# Computed values of refractive index, static permittivity, birefringence and minimum optical phonon frequency across crystals that contain oxygen

The following table contains 17 crystals that contain oxygen. For each, the refractive index, static permittivity, birefringence and minimum optical phonon frequency were computed with PBE in VASP 6.6.1.

```
crystal    structure  long-wavelength refractive index  static relative permittivity  birefringence, extraordinary less ordinary index  min. optical phonon at Γ (cm⁻¹)
SnO2           Fd-3m                              1.67                             7                                             0.000                          -127.74
Ba2YTaO6       Fm-3m                              2.15                            61                                             0.000                           -86.21
SiO2           Fd-3m                              1.44                             4                                             0.000                           -86.10
Sr2ZrHfO6       I4/m                              2.12                            46                                             0.031                           -82.55
SiO2           P2_13                              1.48                             4                                             0.000                           -28.72
LaAgO2      P6_3/mmc                              2.17                            12                                            -0.044                            26.43
YAgO2       P6_3/mmc                              2.22                            11                                            -0.050                            30.83
ScAgO2      P6_3/mmc                              2.42                            14                                            -0.087                            41.40
Ba2ZrHfO6     P4/mmm                              2.18                            58                                             0.001                            74.77
HfTiO4      I4_1/amd                              2.23                            28                                             0.193                            93.75
KO             P-62m                              1.59                             7                                             0.068                            98.59
LaAlO3          P3m1                              2.12                            21                                            -0.112                           108.01
NaCNO            R3m                              1.46                             5                                             0.258                           112.58
SrSb2O6        P-31m                              1.86                             9                                            -0.195                           117.43
HfSi2SnO8      I-4m2                              2.00                            12                                             0.036                           141.95
Sc2O3           R-3c                              2.19                            22                                            -0.083                           195.02
MgSiO3           R-3                              1.78                            10                                            -0.037                           271.01
```

In this table, the minimum optical phonon frequency shows no clear dependence on the birefringence. Along the series ScAgO2 41.40 cm⁻¹, YAgO2 30.83 cm⁻¹, LaAgO2 26.43 cm⁻¹, in which a single element is exchanged for the one below it in its group, the minimum optical phonon frequency becomes smaller at each step. Of the crystals in the table, MgSiO3 has the highest minimum optical phonon frequency at 271.01 cm⁻¹, and SnO2 the lowest at -127.74 cm⁻¹.

Where the table lists a negative phonon frequency, the value should be read as imaginary. Such a frequency shows that the structure, in its present form, is not stable.